Minimum direct gaps for a set of crystals with the rock-salt structure

For 8 crystals with the rock-salt structure we computed the minimum direct gaps at the TPSS level in Quantum ESPRESSO 7.5. The results are given in the following table. We took structures that had already been relaxed with r2SCAN. Unlike the other columns, the mean atomic mass is simply worked out from the formula.

| crystal | minimum direct gap (eV) | mean atomic mass (u) |
|---|---|---|
| BaO | 2.148 | 76.7 |
| SrS | 3.094 | 59.8 |
| SrO | 3.548 | 51.8 |
| LiBr | 5.207 | 43.4 |
| ZnO | 2.489 | 40.7 |
| LiCl | 6.655 | 21.2 |
| MgO | 5.146 | 20.2 |
| LiF | 9.684 | 13.0 |

The largest minimum direct gap in the table belongs to LiF (9.684 eV), and the smallest to BaO (2.148 eV). There is a tendency for a larger minimum direct gap to come with a lower mean atomic mass, with some exceptions. The trend does not hold for SrO and ZnO. The minimum direct gap is 3.548 eV for SrO and 2.489 eV for ZnO, while the mean atomic mass is 51.8 u for SrO, which is higher than the 40.7 u of ZnO.